**Table of Poisson's ratio, longitudinal speed of sound and elastic constant C44 for crystals that contain zinc**

The table below gives calculated Poisson's ratio, longitudinal speed of sound and elastic constant C44 for 15 crystals that contain zinc, obtained with MACE-MPA-0+D3(BJ) as implemented in MACE 0.3.16.

```
crystal        structure  Poisson's ratio  longitudinal speed of sound (km/s)  C44 (GPa)
HfZnCdGeO6            R3            0.295                                6.27         85
HfZnO3               R3c            0.242                                5.29         78
ZnO          zinc blende            0.369                                5.86         65
Zn3CdO4             R-3m            0.344                                5.92         59
Sr3ZnO4            Pm-3m            0.232                                5.97         57
CaZn3O4             R-3m            0.346                                6.36         55
ZnO             wurtzite            0.373                                5.89         34
MgZn4Cd3O8          P3m1            0.390                                5.08         21
MgZnSe2              R3m            0.338                                4.46         17
HgZnTe2           P6_3mc            0.346                                3.12         14
Zn3Hg3Te5Se         P3m1            0.355                                3.13         13
ZnHgSe2           P6_3mc            0.371                                3.29         12
ZnCd4TeSe4           R3m            0.374                                3.32         10
Zn2Cd4SeS5          P3m1            0.384                                4.04         10
Zn2PI               P3m1            0.388                                3.32          2
```

The highest Poisson's ratio in the table belongs to MgZn4Cd3O8 (0.390), and the lowest to Sr3ZnO4 (0.232). There is a broad tendency for a higher Poisson's ratio to go with a lower elastic constant C44. The trend does not hold for ZnO (zinc blende) and MgZnSe2. Although ZnO (zinc blende) has the higher Poisson's ratio of the two (0.369 versus 0.338), its elastic constant C44 of 65 GPa is higher than that of MgZnSe2 (17 GPa). MgZn4Cd3O8 is a further exception: its Poisson's ratio of 0.390 is higher than the 0.371 of ZnHgSe2, yet its elastic constant C44 of 21 GPa is higher than that of ZnHgSe2 (12 GPa). ZnO (zinc blende) and ZnHgSe2 have nearly the same Poisson's ratio (0.369 and 0.371) but clearly different values of elastic constant C44 (65 GPa and 12 GPa).